## Results: surface energy and work function of films with (010) faces

All 15 films with (010) faces in the table were calculated in GPAW 26.7.0 with PBE, and the surface energy and work function given are the resulting values.

| crystal | crystal structure | film | surface energy (J/m²) | work function (eV) |
|---|---|---|---|---|
| Cu2PdPt(010) | C2/m | 5.5 Å | 1.7 | 4.9 |
| Cu2GeSe3(010) | Imm2 | 17.8 Å | 0.2 | 4.8 |
| CoCuSiGe(010) | Pmn2_1 | 11.3 Å | 1.4 | 4.7 |
| Nb2Se3(010) | P2_1/m | 3.4 Å | 0.6 | 4.6 |
| TaWO4(010) | Cmmm | 10.6 Å | 1.4 | 4.6 |
| TaNbSb2(010) | Imm2 | 7.5 Å | 1.6 | 4.5 |
| Cu2AgSn(010) | P2_1/m | 8.9 Å | 0.7 | 4.5 |
| Al2CoCu(010) | Pmc2_1 | 10.2 Å | 1.6 | 4.4 |
| ZrSn2(010) | Fddd | 12.1 Å | 1.1 | 4.4 |
| Ni2SiGe(010) | Pmc2_1 | 11.5 Å | 1.9 | 4.3 |
| TiNbAl4(010) | Amm2 | 7.8 Å | 1.9 | 4.2 |
| TiNbGe2(010) | Cmmm | 7.2 Å | 1.1 | 3.9 |
| HfTiMo2C4(010) | C2/m | 6.2 Å | 2.9 | 3.9 |
| TiSi(010) | Cmmm | 12.7 Å | 1.1 | 3.6 |
| Ti2NbN3(010) | Immm | 6.5 Å | 1.3 | 2.9 |

There is no clear trend linking the surface energy to the work function in this set. The work function ranges from 2.9 eV for Ti2NbN3(010) up to 4.9 eV for Cu2PdPt(010). The 5 crystals that contain titanium have a mean work function of 3.7 eV, compared with 4.6 eV for the rest.